## Computed densities of states near the Fermi level for crystals that contain rhenium

Values for densities of states near the Fermi level of 10 crystals that contain rhenium come from PBEsol calculations run in SIESTA 5.4.2. The structures were relaxed with PBE beforehand. The mean atomic mass needs no calculation, just the formula.

| crystal | DOS within 0.2 eV of the Fermi level (states/eV per atom) | mean atomic mass (u) |
|---|---|---|
| Sr2MgReO6 (Fm-3m) | 0.395 | 48.2 |
| VReSi4 (C2/m) | 0.158 | 58.2 |
| NbReSi4 (C2/m) | 0.193 | 65.2 |
| TaReMo2P4 (Pmm2) | 0.373 | 85.4 |
| Ni4ReMo (C2/m) | 0.670 | 86.2 |
| Fe3Re (P6_3/mmc) | 1.048 | 88.4 |
| VRe3P4 (Pmm2) | 0.407 | 91.7 |
| LuRe2SiC (Cmcm) | 0.432 | 117.5 |
| CrRe2 (P-3m1) | 1.056 | 141.5 |
| Re3B (Cmcm) | 0.568 | 142.4 |

CrRe2 tops the table in density of states near the Fermi level with 1.056 states/eV per atom, while VReSi4 sits at the bottom with 0.158 states/eV per atom. Crystals with a higher mean atomic mass mostly have a higher density of states near the Fermi level too. An exception: NbReSi4 has a higher mean atomic mass than Sr2MgReO6 (65.2 u, 48.2 u), and still its density of states near the Fermi level is lower (0.193 states/eV per atom, 0.395 states/eV per atom). Mean density of states near the Fermi level: 0.261 states/eV per atom for the 3 crystals that contain silicon, 0.645 states/eV per atom for the others. The mean atomic mass of CrRe2 and Re3B is nearly the same, 141.5 u vs 142.4 u, while the density of states near the Fermi level is 1.056 states/eV per atom vs 0.568 states/eV per atom.